**Crystals with the fluorite structure and their calculated elastic constant C12, volume per atom and elastic constant C11**

Using the unnamed code at the PBEsol level, the elastic constant C12, volume per atom and elastic constant C11 were computed for 8 crystals with the fluorite structure, and the table below reports them.

```json
[
  {"crystal": "GaSn2", "C12 (GPa)": 46.3, "volume per atom (Å³)": 26.13, "C11 (GPa)": 56.9},
  {"crystal": "AlGa2", "C12 (GPa)": 56.7, "volume per atom (Å³)": 19.30, "C11 (GPa)": 61.7},
  {"crystal": "HgSn2", "C12 (GPa)": 49.0, "volume per atom (Å³)": 28.07, "C11 (GPa)": 62.1},
  {"crystal": "AuSb2", "C12 (GPa)": 77.1, "volume per atom (Å³)": 25.90, "C11 (GPa)": 97.0},
  {"crystal": "NiGe2", "C12 (GPa)": 102.3, "volume per atom (Å³)": 15.17, "C11 (GPa)": 168.0},
  {"crystal": "ZrS2", "C12 (GPa)": 62.9, "volume per atom (Å³)": 19.75, "C11 (GPa)": 209.7},
  {"crystal": "CoSi2", "C12 (GPa)": 160.8, "volume per atom (Å³)": 12.49, "C11 (GPa)": 262.0},
  {"crystal": "TiO2", "C12 (GPa)": 88.5, "volume per atom (Å³)": 9.09, "C11 (GPa)": 634.5}
]
```

In general, a larger volume per atom goes along with a lower elastic constant C12 in these crystals, with some exceptions. The comparison between AuSb2 and AlGa2 departs from this pattern, since AuSb2 has the larger volume per atom, 25.90 Å³ against 19.30 Å³, while its elastic constant C12 is higher, 77.1 GPa against 56.7 GPa. Among all entries, HgSn2 shows the largest volume per atom and TiO2 the smallest volume per atom, with values of 28.07 Å³ and 9.09 Å³ respectively.